# Density and mean nearest-neighbour distance of crystals of space group F-43m

For 11 crystals of space group F-43m, the following table gives the density and mean nearest-neighbour distance as calculated with PBEsol in VASP 6.6.1. We did not calculate the mean atomic mass. It is simply worked out from the chemical formula.

| crystal | mean atomic mass (u) | density (g/cm³) | mean nearest-neighbour distance (Å) |
|---|---|---|---|
| YTaMo4 | 109 | 10.148 | 2.8145 |
| Li2InAg | 59 | 5.768 | 2.8070 |
| TaIrWMo | 163 | 17.330 | 2.7288 |
| ZrHfFe4 | 82 | 9.997 | 2.5746 |
| Cu4PdSn | 80 | 9.848 | 2.5607 |
| Ni4CuAgTe8 | 102 | 7.481 | 2.5601 |
| AlInAs2 | 73 | 4.757 | 2.5110 |
| KLaTaFeO6 | 51 | 6.876 | 2.1361 |
| RbKAlAgF6 | 37 | 4.162 | 2.1108 |
| CaTaVO6 | 41 | 5.500 | 1.9589 |
| Cd4SiSnO8 | 52 | 6.685 | 1.9465 |

A higher mean atomic mass mostly goes with a larger mean nearest-neighbour distance here, although the trend is not strict. Not every crystal fits, though. Ni4CuAgTe8 has a higher mean atomic mass than Li2InAg (102 u against 59 u), yet a smaller mean nearest-neighbour distance (2.5601 Å against 2.8070 Å). No crystal here goes above the mean nearest-neighbour distance of YTaMo4, which is 2.8145 Å, or below that of Cd4SiSnO8, which is 1.9465 Å.